# Computed volume per atom, band gap and effective electron mass of crystals that contain silicon

The data cover 7 crystals that contain silicon. Their volume per atom, band gap and effective electron mass were computed in VASP 6.6.1 at the LDA level. The mean atomic mass was taken from the formula, not from the calculations. The densities here are probably slightly too high. LDA usually gives volumes slightly smaller than measured.

| crystal | structure | volume per atom (Å³) | band gap (eV) | electron mass (mₑ) | mean atomic mass (u) |
|---|---|---|---|---|---|
| Si7Ge8Sn | F-43m | 21.64 | 0.36 | 0.27 | 56.02 |
| SiGeS4 | P-4m2 | 20.41 | 1.21 | 0.39 | 38.16 |
| Si3SnO8 | P3m1 | 19.24 | 3.23 | 0.78 | 27.58 |
| SiGeSn2N4 | Pmc2_1 | 12.88 | 0.56 | 0.29 | 49.27 |
| In2Si3O9 | P6_3/mcm | 12.10 | 2.35 | 0.38 | 32.71 |
| ZnSiN2 | Pna2_1 | 10.05 | 3.68 | 0.36 | 30.37 |
| SiGe3O8 | Immm | 8.82 | 2.56 | 0.31 | 31.16 |

- Among these crystals, the effective electron mass is largest for Si3SnO8 (0.78 mₑ). It is smallest for Si7Ge8Sn (0.27 mₑ).
- Crystals with a larger effective electron mass mostly have a lower mean atomic mass. This is a tendency, and exceptions occur.
- SiGeS4 and ZnSiN2 go against this tendency. SiGeS4 has the larger effective electron mass of the two (0.39 mₑ against 0.36 mₑ). Yet its mean atomic mass is higher (38.16 u against 30.37 u).